# Computed volume per atom, maximum atomic spin moment and density of crystals that contain copper

Here are 10 crystals that contain copper with their volume per atom, maximum atomic spin moment and density. None of these numbers were measured. They come from PBE calculations run in GPAW 26.7.0.

```
crystal	volume per atom (Å³)	max. spin moment of an atom (μB)	density (g/cm³)
MnCuTe2 (P-3m1)	21.967	3.73	7.1
MnCuSb (I-4m2)	18.760	3.84	7.1
Zn4FeCu (P6/mmm)	13.566	2.35	7.8
Cs2CuF6 (Fm-3m)	21.073	0.48	3.9
CoCu2 (I4/mmm)	11.688	1.67	8.8
TiFeCoCu (P4mm)	12.642	1.98	7.4
AlCoCuRh (F-43m)	12.640	1.00	8.3
Cu3WPb3Sb2O14 (P321)	15.593	0.60	6.8
Co10NiCu (P3m1)	11.037	1.77	8.9
AlCo2Cu (P4/mmm)	11.578	0.68	7.5
```

As a rule, the volume per atom goes down as the density goes up. It is a tendency, not a law. Not every crystal fits. AlCoCuRh has a higher density than AlCo2Cu, 8.3 g/cm³ against 7.5 g/cm³. Yet its volume per atom is larger, 12.640 Å³ against 11.578 Å³. The atoms of AlCoCuRh take up more room than those of AlCo2Cu. Yet AlCoCuRh is the denser of the two. The reason is mass. The atoms of AlCoCuRh weigh 63.1 u on average, against 52.1 u for AlCo2Cu.